Crystals that contain tin, band gaps

I ran PBE0 calculations in VASP for 14 crystals that contain tin, and the table collects their band gaps. All structures come from an earlier relaxation with PBE. The mean atomic mass is not a calculated result. It follows from the formula.

| crystal | structure | mean atomic mass (u) | band gap (eV) |
|---|---|---|---|
| Ba2TiSnO6 | Fm-3m | 53.72 | 4.975 |
| CsSnI3 | Pnma | 126.46 | 3.440 |
| MgCdSn2O6 | Cm | 47.01 | 3.388 |
| Zn5SnS6 | P3m1 | 53.16 | 1.835 |
| CsSnPbI5 | Fmmm | 136.66 | 3.090 |
| Ti3SnPb2O9 | P4/mmm | 54.71 | 3.082 |
| Si3SnO8 | P-4 | 27.58 | 6.388 |
| Ba3Ti2SnO9 | P4/mmm | 51.36 | 3.874 |
| Ge3Sn3N8 | P-6 | 49.01 | 2.547 |
| TiSnPb2O6 | R3m | 67.70 | 4.662 |
| CsSnPbCl5 | Fmmm | 79.51 | 4.760 |
| Sr3SnO | Pm-3m | 79.51 | 0.343 |
| SrSnO3 | cubic perovskite | 50.87 | 3.396 |
| GeSnO4 | Cmmm | 42.56 | 3.087 |

Band gap ranges from 0.343 eV for Sr3SnO up to 6.388 eV for Si3SnO8. Between mean atomic mass and band gap there is no clear pattern in this table. Ba2TiSnO6 and Zn5SnS6 are close in mean atomic mass, at 53.72 u and 53.16 u, yet their band gaps are 4.975 eV and 1.835 eV.